### Calculated change in volume per atom and distance to the site's neighbours of point defects in crystals that contain oxygen

Given below are change in volume per atom and distance to the site's neighbours of 15 point defects in crystals that contain oxygen, as calculated with PET-OMat-S using UPET.

| crystal | crystal structure | defect | change in volume (%) | mean distance to neighbours (Å) |
|---|---|---|---|---|
| MgZn2CdO4 | Pm | Al-doped, cell of 32 atoms | -0.68 | 1.8073 |
| AgIO3 | P6_3 | 16.7% W | -0.35 | 1.8127 |
| AlGaO3 | R-3 | Si-doped, cell of 40 atoms | -0.93 | 1.8345 |
| Mg2GeO4 | spinel | Ga-doped, cell of 56 atoms | 0.65 | 1.8985 |
| WO3 | P6/mmm | 11.1% Cu | -0.27 | 1.9479 |
| LiInO2 | I4_1/amd | 12.5% Ti | 0.03 | 2.0220 |
| BaSrTi2O6 | I4mm | 8.33% N | 0.33 | 2.0480 |
| LiTaO3 | R3c | Zr-doped, cell of 40 atoms | 1.69 | 2.0896 |
| Mg2Zn3O5 | Imm2 | In-doped, cell of 30 atoms | 3.13 | 2.1302 |
| Ta2O5 | Pmmn | 12.5% In | 2.74 | 2.1607 |
| AlIn3O6 | R3 | Mo-doped, cell of 40 atoms | 0.01 | 2.1680 |
| Zr3HfO8 | Pmm2 | 3.12% F | -0.07 | 2.1984 |
| ZnO | wurtzite | Ag-doped, cell of 36 atoms | 1.69 | 2.2755 |
| Bi2O3 | P31c | 6.25% Cd | 0.99 | 2.3566 |
| BaSr2Ti3O9 | P-3m1 | Cl-doped, cell of 30 atoms | 4.46 | 2.4446 |

At 4.46 %, the change in volume per atom of Cl-doped BaSr2Ti3O9 is the largest in the table. The smallest is that of Si-doped AlGaO3, at -0.93 %. A tendency is seen: as the distance to the site's neighbours rises, the change in volume per atom mostly rises with it. The trend is not followed by Zr3HfO8 with 3.12% F and Ga-doped Mg2GeO4. The distance to the site's neighbours of Zr3HfO8 with 3.12% F is larger (2.1984 Å, against 1.8985 Å for Ga-doped Mg2GeO4), while the change in volume per atom of Zr3HfO8 with 3.12% F, at -0.07 %, is smaller than the 0.65 % of Ga-doped Mg2GeO4. A further exception is found for Bi2O3 with 6.25% Cd and In-doped Mg2Zn3O5: Bi2O3 with 6.25% Cd has the larger distance to the site's neighbours (2.3566 Å against 2.1302 Å), yet its change in volume per atom is smaller than that of In-doped Mg2Zn3O5 (0.99 % against 3.13 %).